**Computed minimum direct gaps for crystals of space group Fm-3m**

Below are calculated values for 10 crystals of space group Fm-3m. The table gives the minimum direct gaps, computed with GLLB-SC in GPAW 26.7.0. Before these calculations, the structures had been relaxed with PBE. The mean atomic mass is not a result of the calculations. It follows from the formula.

| crystal | minimum direct gap (eV) | mean atomic mass (u) |
|---|---|---|
| Rb2SnI6 | 0.8 | 117 |
| CsTlCl3 | 2.2 | 89 |
| Rb2SnBr6 | 2.9 | 85 |
| Cs2PbCl6 | 3.1 | 76 |
| Rb2SeBr6 | 3.5 | 81 |
| Tl2SnCl6 | 4.6 | 82 |
| Rb2SnCl6 | 4.8 | 56 |
| Cs2LiYCl6 | 8.5 | 57 |
| Cs2NaYCl6 | 8.8 | 59 |
| MgZrF6 | 11.3 | 29 |

The mean atomic mass and the minimum direct gap tend to move in opposite directions. A higher mean atomic mass usually comes with a smaller minimum direct gap. Tl2SnCl6 and Cs2PbCl6 go against this. Tl2SnCl6 has a higher mean atomic mass (82 u against 76 u), yet its minimum direct gap is larger (4.6 eV against 3.1 eV). The series Rb2SnCl6 4.8 eV, Rb2SnBr6 2.9 eV, Rb2SnI6 0.8 eV replaces one element by the next one down its group. The minimum direct gap decreases at every step.